vdW-DF2 calculations with SIESTA 5.4.2 were performed for 11 crystals of two elements, and the resulting band gap, elastic constant C12 and mean nearest-neighbour distance are given in the table.

```
crystal    structure  band gap (eV)  C12 (GPa)  mean nearest-neighbour distance (Å)
CsCl       rock salt           4.50       7.61                                3.469
RbCl       rock salt           4.55       7.51                                3.309
KCl        rock salt           4.86       7.53                                3.162
CaTe     zinc blende           2.90      28.51                                3.082
Li3Cd          Fm-3m           0.00      25.37                                2.861
NaCl       rock salt           4.98      13.51                                2.849
Li3Ag          Fm-3m           0.00      30.91                                2.793
Li3Zn          Fm-3m           0.00      22.80                                2.744
Li3Au          Fm-3m           0.00      34.36                                2.742
ScN        rock salt           0.16      98.71                                2.298
AlN        rock salt           4.19     151.39                                2.076
```

In most cases, the mean nearest-neighbour distance is smaller where the elastic constant C12 is higher. An exception is provided by CaTe and NaCl: CaTe has the higher elastic constant C12 (28.51 GPa against 13.51 GPa), yet its mean nearest-neighbour distance is larger (3.082 Å against 2.849 Å). For the 4 crystals that contain chlorine, the elastic constant C12 averages 9.04 GPa, against 56.01 GPa for all other entries.